### Single layers that contain chlorine: mean nearest-neighbour distance and minimum direct gap

Below are mean nearest-neighbour distance and minimum direct gap of 14 single layers that contain chlorine. The values come from PBE calculations run in GPAW.

\begin{tabular}{lrr}
\hline
crystal & mean nearest-neighbour distance (Å) & minimum direct gap (eV) \\
\hline
Ti2BrN2Cl & 2.25 & 1.47 \\
ZnGeCl6 & 2.35 & 2.55 \\
CrCl3 & 2.36 & 1.97 \\
FeCl3 & 2.41 & 0.74 \\
Hg2Br3Cl & 2.46 & 2.96 \\
TaNbIn2P4Cl4 & 2.49 & 0.43 \\
ZnCd2Cl6 & 2.56 & 3.98 \\
Zn2Br3Cl & 2.58 & 3.58 \\
ZnSnPCl & 2.59 & 0.54 \\
As2I3Br2Cl & 2.69 & 2.41 \\
GeSnCl4 & 2.74 & 2.82 \\
Cd2Br3Cl & 2.76 & 3.28 \\
Sb2I3Br2Cl & 2.85 & 2.49 \\
In2BrCl & 2.93 & 2.33 \\
\hline
\end{tabular}

Mean nearest-neighbour distance and minimum direct gap show no clear relation in this table. Zn2Br3Cl and ZnSnPCl have nearly the same mean nearest-neighbour distance (2.58 Å, 2.59 Å) but clearly different minimum direct gap (3.58 eV, 0.54 eV). Of all entries, ZnCd2Cl6 shows the largest minimum direct gap (3.98 eV) and TaNbIn2P4Cl4 the smallest (0.43 eV).